**Crystals that contain sulfur: volume per atom and density**

Logged here are 14 crystals that contain sulfur with their volume per atom and density, computed at the PET-OMAD-S level using UPET 0.3.1. The column of mean atomic mass comes from the chemical formula, not from the calculations.

```
crystal      structure  mean atomic mass (u)  volume per atom (Å³)  density (g/cm³)
TlBiS2           P-6m2                 119.4                  29.5             6.72
LiNbS3             R3c                  39.2                  18.8             3.46
Ba4Zr3HfS12        P-1                  69.3                  24.2             4.75
RuAsS           P2_1/c                  69.4                  15.9             7.22
Zn2Hg2Te3S          Pm                 118.3                  28.8             6.82
Pb2TeS            C2/m                 143.5                  29.5             8.08
Sn2TeS          P4/mmm                  99.3                  27.7             5.94
NbSO              Cmmm                  47.0                  15.2             5.14
Na3CaYS4         P-43m                  36.2                  26.7             2.26
Nb2S5             Pmmn                  49.4                  24.8             3.31
Pt2TeS            Fmmm                 137.5                  22.1            10.31
NiS             P4_2/m                  45.4                  14.0             5.39
V4GaS8           F-43m                  40.8                  16.6             4.09
Cd5Se2S3            Cm                  81.6                  26.0             5.21
```

Of the crystals listed, Pt2TeS has the highest density, at 10.31 g/cm³, whilst Na3CaYS4 has the lowest, at 2.26 g/cm³. Taken across the table, the crystals with the higher mean atomic mass mostly show the higher density too. Ba4Zr3HfS12 goes against this: its mean atomic mass is higher than that of NiS (69.3 u against 45.4 u), yet its density is lower (4.75 g/cm³ against 5.39 g/cm³). Ba4Zr3HfS12 is less dense than NiS despite its heavier atoms, because they take up more room (24.2 Å³ per atom against 14.0 Å³). Another pair that goes against the trend is TlBiS2 and RuAsS. The mean atomic mass of TlBiS2 is higher (119.4 u vs 69.4 u), but its density of 6.72 g/cm³ is lower than the 7.22 g/cm³ of RuAsS. Why is TlBiS2 less dense than RuAsS when its atoms are heavier? Its volume per atom is 29.5 Å³, against 15.9 Å³, and that more than cancels the extra mass. Taking only the 4 crystals that contain tellurium gives a mean density of 7.79 g/cm³. The rest of the table gives 4.75 g/cm³.